Aluminium vacancies: defect formation energy and maximum shift of a host atom

For 12 aluminium vacancies, MACE 0.3.16 calculations at the MACE-MPA-0 level give the defect formation energy and maximum shift of a host atom shown below.

\begin{tabular}{lrrrr}
\hline
crystal & crystal structure & defect & defect formation energy (eV) & max. shift of a host atom (Å) \\
\hline
ScAl2 & cubic Laves & Al vacancy, cell of 23 atoms & 0.792 & 0.113 \\
CeAl2 & cubic Laves & Al vacancy, cell of 23 atoms & 1.124 & 0.035 \\
Y2AlSi2 & Immm & Al vacancy, cell of 34 atoms & 1.698 & 0.069 \\
Ta2NbAl12W & Pmmm & Al vacancy (site 6 of 6), cell of 31 atoms & 2.109 & 0.109 \\
TaAl & R-3m & Al vacancy, cell of 31 atoms & 2.125 & 0.062 \\
Ti4AlGeC2 & P-6m2 & Al vacancy, cell of 31 atoms & 2.428 & 0.052 \\
Al3Ga2InAs2P4 & P1 & Al vacancy (site 3 of 3), cell of 35 atoms & 3.054 & 0.390 \\
Al4PN3 & P3m1 & Al vacancy (site 4 of 4), cell of 31 atoms & 3.726 & 0.504 \\
Al8AsP7 & R3m & Al vacancy (site 5 of 8), cell of 47 atoms & 3.971 & 0.192 \\
ScAl3Ga4N8 & Pm & Al vacancy (site 3 of 3), cell of 31 atoms & 8.195 & 0.472 \\
Al4GaN5 & R3m & Al vacancy (site 2 of 4), cell of 39 atoms & 8.774 & 0.237 \\
Al2SiO5 & Pnnm & Al vacancy (6-fold site), cell of 31 atoms & 11.942 & 0.360 \\
\hline
\end{tabular}

The largest maximum shift of a host atom belongs to the Al vacancy in Al4PN3 (0.504 Å), the smallest to the Al vacancy in CeAl2 (0.035 Å). A larger maximum shift of a host atom tends to go with a higher defect formation energy.

The Al vacancy in ScAl2 and the Al vacancy in Ti4AlGeC2 break the pattern. The maximum shift of a host atom of the Al vacancy in ScAl2 is larger (0.113 Å against 0.052 Å), but its defect formation energy is lower (0.792 eV against 2.428 eV). For the 3 crystals that contain nitrogen, the mean maximum shift of a host atom comes to 0.404 Å. The remaining crystals give 0.154 Å. The energies given are for neutral defects and for atoms exchanged with the pure elements.